Results for films that contain antimony: work function and mean nearest-neighbour distance

Using SIESTA 5.4.2 at the LDA level, we obtain the work function and mean nearest-neighbour distance of 14 films that contain antimony, listed in the table.

```
crystal	crystal structure	film	work function (eV)	mean nearest-neighbour distance (Å)
CoSb2(001)	P2_1/c	5.8 Å	4.428	2.4319
NiSb2(001)	Pnnm	9.7 Å	4.713	2.4439
VGe2Sb(11-20)	R3m	5.5 Å	4.373	2.5023
NiSb(10-10)	NiAs type	13.7 Å	4.676	2.5176
Cu3Sb(100)	–	9 Å, Cu at the surface	4.570	2.5179
Li3Cu3Sb2(100)	–	9 Å, Li at the surface	3.557	2.5422
OsSb2(100)	Pnnm	6.0 Å	4.653	2.5505
Cu3Ag3Sb2(100)	–	9 Å, Ag at the surface	4.619	2.6450
CuAuSb2(10-10)	–	11 Å, Sb at the surface	4.597	2.6721
In2Cu3Au3Sb4(10-10)	–	11 Å, In at the surface	4.243	2.6821
GeSnSb2(11-20)	R3m	9.7 Å	4.575	2.7296
GeSb2Te4(10-11)	R-3m	3.7 Å	5.012	2.8925
Bi3Sb2(11-20)	–	12 Å, Sb at the surface	4.746	2.9024
InSb(100)	I-4m2	11.6 Å	4.485	2.9971
```

The work function does not follow the mean nearest-neighbour distance in any clear way across these crystals.